Films with (10-10) faces: minimum direct gap, ionisation energy and electron affinity

We calculated minimum direct gap, ionisation energy and electron affinity for 19 films with (10-10) faces with r2SCAN, using VASP, and put the results in the table below. The atomic positions and cells were relaxed with PBEsol first.

```
crystal         crystal structure                     film  minimum direct gap (eV)  ionisation energy (eV)  electron affinity (eV)
SiO2(10-10)                P3_221                   11.4 Å                     3.17                    7.69                     4.5
SnO2(10-10)                P3_121                    7.6 Å                     1.80                    7.23                     5.4
Al2BN3(10-10)                   –    8 Å, B at the surface                     3.75                    6.71                     3.0
MgS(10-10)                 P6_3mc                    6.9 Å                     3.78                    6.52                     2.8
MgSe(10-10)              wurtzite                   14.6 Å                     3.23                    6.51                     3.3
ZnS(10-10)                      –   10 Å, S at the surface                     2.87                    6.19                     3.3
LiAgCl2(10-10)               R-3m                    6.5 Å                     1.75                    6.14                     4.4
MgTe(10-10)              wurtzite                   11.9 Å                     3.10                    6.14                     3.0
AlN(10-10)               wurtzite                    8.1 Å                     3.14                    5.86                     2.8
MgO(10-10)               wurtzite                   17.2 Å                     3.67                    5.67                     2.1
InP(10-10)               wurtzite                   14.4 Å                     1.36                    5.35                     4.0
InN(10-10)                      –  12 Å, In at the surface                     0.37                    5.26                     4.9
BP(10-10)                wurtzite                   11.0 Å                     1.72                    5.15                     4.4
SiC(10-10)               wurtzite         13.3 Å, H-capped                     3.40                    5.14                     2.1
In3Sb2P(10-10)                  –   12 Å, P at the surface                     0.69                    5.11                     4.4
LiSbTe2(10-10)              P-3m1                   11.1 Å                     1.15                    5.10                     4.1
Al2InN3(10-10)                  –   8 Å, In at the surface                     0.78                    4.85                     4.1
SiGe(10-10)              wurtzite         16.9 Å, H-capped                     0.86                    4.44                     3.6
Li3P(10-10)              P6_3/mmc                   14.6 Å                     0.58                    3.88                     3.3
```

The range of minimum direct gap runs from 0.37 eV for InN(10-10) up to 3.78 eV for MgS(10-10). In most cases, a crystal with a higher ionisation energy also has a larger minimum direct gap. It doesn't hold for SnO2(10-10) compared with MgO(10-10). Its ionisation energy is higher (7.23 eV against 5.67 eV), yet its minimum direct gap, at 1.80 eV, is smaller than that of MgO(10-10), at 3.67 eV. Compare LiAgCl2(10-10) with SiC(10-10) as well: LiAgCl2(10-10) has a higher ionisation energy, 6.14 eV against 5.14 eV, and still its minimum direct gap of 1.75 eV is smaller than the 3.40 eV we get for SiC(10-10).